For this table we took 11 crystals of space group C2/m that contain arsenic and ran r2SCAN calculations in VASP 6.6.1 to get their density and formation energy. Mean atomic mass was taken straight from the formula rather than from the calculations.

```
crystal,density (g/cm³),formation energy (eV/atom),mean atomic mass (u)
Au2As3,9.135,-0.06,123.7
Au2As2P,8.809,-0.04,115.0
TaAs2,10.126,-0.54,110.3
SrCaCd4As4,5.798,-0.76,87.7
NbAs2,7.386,-0.62,80.9
HfMoAs2O2,7.722,-1.53,76.0
CaAs3,4.691,-0.68,66.2
Sc5Al2As7,4.753,-1.16,57.4
CaAsP2,3.441,-0.68,44.2
Cu2As2O7,4.760,-1.12,35.4
Co2As2O7,4.887,-1.31,34.5
```

As a tendency rather than a strict rule, the crystals with the higher densities also had the higher mean atomic masses. Co2As2O7 and CaAs3 were among the cases that broke the trend. With 4.887 g/cm³, Co2As2O7 had a density that was higher than the 4.691 g/cm³ of CaAs3, and still its mean atomic mass of 34.5 u was lower than the 66.2 u of CaAs3. Even with heavier atoms, CaAs3 ended up less dense than Co2As2O7, since its volume per atom was 23.4 Å³ and that of Co2As2O7 was only 11.7 Å³. For density, the range ran from 3.441 g/cm³ for CaAsP2 up to 10.126 g/cm³ for TaAs2.